Computed maximum gap near the Fermi level and distance to the site's neighbours, cadmium-doped crystals

Calculations with PBEsol in VASP gave the maximum gap near the Fermi level and distance to the site's neighbours of the 20 cadmium-doped crystals in this table.

```
crystal,crystal structure,defect,max. gap near the Fermi level (eV),mean distance to neighbours (Å)
Sc2AlN3,P-3m1,"Cd-doped, cell of 24 atoms",0.550,2.27
AlIn3O6,R3,"Cd-doped, cell of 40 atoms",1.625,2.29
GaCuI4,I-4,"Cd-doped, cell of 30 atoms",1.385,2.79
AlIn5P6,P-4m2,"Cd-doped, cell of 48 atoms",0.794,2.53
MgZn2Se3,P3m1,"Cd-doped, cell of 24 atoms",1.369,2.62
ZnTe,zinc blende,"Cd-doped, cell of 32 atoms",1.180,2.78
NaHO,Pbcm,"Cd-doped, cell of 24 atoms",2.154,2.61
AlInCu2O4,R-3m,"Cd-doped, cell of 32 atoms",1.040,2.21
AlIn2N3,P3m1,"Cd-doped, cell of 24 atoms",0.258,2.25
Li2WSnO6,R3,"Cd-doped, cell of 40 atoms",2.594,2.15
Lu2MgS4,spinel,"Cd-doped, cell of 28 atoms",1.610,2.52
Al3Ga2In3N8,P3m1,"Cd-doped, cell of 48 atoms",0.560,2.21
Ga2InN3,P3m1,"Cd-doped, cell of 36 atoms",0.406,2.18
GaAlN2,Pmn2_1,"Cd-doped, cell of 32 atoms",2.541,2.17
Al4GaSb5,Imm2,"Cd-doped, cell of 30 atoms",0.830,2.75
AlIn3P4,P-42m,"Cd-doped, −2.4% biaxial strain in the (001) plane, cell of 32 atoms",1.052,2.52
ScAl3O6,R3,"Cd-doped, cell of 40 atoms",4.708,2.22
Ga2HgSe4,I-4,"Cd-doped, cell of 35 atoms",0.869,2.64
NaLiTa2O6,R3,"Cd-doped, cell of 40 atoms",3.027,2.42
Mg3Zn5S8,Pm,"Cd-doped, cell of 32 atoms",2.225,2.50
```

The largest maximum gap near the Fermi level belongs to Cd-doped ScAl3O6, at 4.708 eV, and the smallest maximum gap near the Fermi level to Cd-doped AlIn2N3, at 0.258 eV. The distance to the site's neighbours gives no clear guide to the maximum gap near the Fermi level here. Cd-doped Al3Ga2In3N8 and Cd-doped ScAl3O6 nearly match in distance to the site's neighbours (2.21 Å, 2.22 Å). In maximum gap near the Fermi level they clearly do not (0.560 eV, 4.708 eV).